The following table gives calculated values of band gap and effective hole mass for 14 crystals of space group Cm. All calculations used optB88-vdW and were run in CP2K. Before the calculations, each structure was relaxed using PBE+D3(BJ).

\begin{tabular}{lrr}
\hline
crystal & band gap (eV) & hole mass (mₑ) \\
\hline
WMoTe4 & 0.8 & 1.196 \\
Al2BAsN4 & 0.8 & 1.056 \\
ZrHf3N4Cl4 & 2.1 & 0.982 \\
W4Te3S5 & 0.7 & 0.862 \\
WMo2Se4S2 & 0.8 & 0.833 \\
WMoSe3S & 0.8 & 0.826 \\
W2Se3S & 0.8 & 0.785 \\
Sn4Se3S5 & 0.7 & 0.772 \\
WMo2Se3S3 & 0.7 & 0.745 \\
Hf3SeS5 & 0.8 & 0.431 \\
GaAsP2 & 0.4 & 0.286 \\
In6TeSe4S & 0.6 & 0.259 \\
In3Se2S & 0.4 & 0.124 \\
Bi2Sb2Te4SeS & 0.3 & 0.094 \\
\hline
\end{tabular}

A larger effective hole mass mostly goes with a larger band gap in this table. The trend does not hold for every pair. W4Te3S5 has the larger effective hole mass (0.862 mₑ against 0.431 mₑ), yet its band gap is smaller than that of Hf3SeS5 (0.7 eV against 0.8 eV).